## Computed values of defect formation energy and maximum shift of a host atom for point defects in crystals that contain sulfur

Listed below are the defect formation energy and maximum shift of a host atom of 7 point defects in crystals that contain sulfur. None of the values is taken from experiment: each was calculated with MACE-MPA-0+D3(BJ), with MACE used for the runs.

```
crystal     crystal structure                                                     defect  defect formation energy (eV)  max. shift of a host atom (Å)
Mo2Se3S                  P3m1           S-on-Se antisite (site 1 of 3), cell of 24 atoms                          -0.4                          0.025
Li2Sb2Se3S                 Cm                         Li-on-S antisite, cell of 32 atoms                           0.9                          0.971
Hf3SeS5                  P3m1                          Hf interstitial, cell of 37 atoms                          -1.8                          0.277
W2SeS3                   Pmm2                         S-on-Se antisite, cell of 24 atoms                          -0.6                          0.048
Mo2TeSeS2                P3m1  S-on-Mo antisite (next to 3 S and 3 Se), cell of 24 atoms                           4.7                          0.224
W4Se5S3                  P3m1           Se-on-W antisite (site 1 of 4), cell of 36 atoms                           4.2                          0.185
Sn4Se3S5                   Cm           S-on-Se antisite (site 2 of 2), cell of 24 atoms                          -0.2                          0.028
```

Of the crystals listed, the Li-on-S antisite in Li2Sb2Se3S has the largest maximum shift of a host atom (0.971 Å), while the S-on-Se antisite in Mo2Se3S has the smallest maximum shift of a host atom (0.025 Å). For the crystals listed here, the maximum shift of a host atom cannot be predicted from the defect formation energy in any clear way.

The defect energies are for neutral defects, with atoms exchanged with the pure elements.